## Values of Young's modulus, maximum zone-centre phonon frequency without LO shift and minimum optical phonon frequency for crystals of space group Cm

The table below holds the Young's modulus, maximum zone-centre phonon frequency without LO shift and minimum optical phonon frequency of 9 crystals of space group Cm. All values were calculated with PET-OMat-S in UPET.

```
crystal      Young's modulus (GPa)  max. phonon at Γ, no LO shift (cm⁻¹)  min. optical phonon at Γ (cm⁻¹)
Ge2PbTe2Se                   38.56                                 169.0                               31
Be3Cd3SeS5                   70.70                                 567.9                               40
Al3In3As4P2                  84.76                                 368.5                               47
BaMg2Al2                     41.93                                 319.5                               63
Al4Co3                      166.37                                 385.6                              103
TaNb3C2N2                   181.89                                 691.5                              127
Nb2MoSi5Ge                  298.87                                 371.1                              140
TaNb5C5                     362.13                                 690.2                              149
Nb3VC2N2                    419.16                                 641.2                              170
```

At the extremes of maximum zone-centre phonon frequency without LO shift stand TaNb3C2N2 with 691.5 cm⁻¹ and Ge2PbTe2Se with 169.0 cm⁻¹. As a tendency, crystals whose Young's modulus is higher also have a higher maximum zone-centre phonon frequency without LO shift. A counterexample is Nb2MoSi5Ge, whose Young's modulus of 298.87 GPa is higher than the 70.70 GPa of Be3Cd3SeS5, while its maximum zone-centre phonon frequency without LO shift, 371.1 cm⁻¹, is lower than the 567.9 cm⁻¹ found for Be3Cd3SeS5. A further exception is Nb3VC2N2. Its Young's modulus of 419.16 GPa is higher than that of TaNb3C2N2 (181.89 GPa), yet its maximum zone-centre phonon frequency without LO shift of 641.2 cm⁻¹ is lower than the 691.5 cm⁻¹ of TaNb3C2N2. A mean maximum zone-centre phonon frequency without LO shift of 674.3 cm⁻¹ holds for the 3 crystals that contain carbon, and one of 363.6 cm⁻¹ for the others.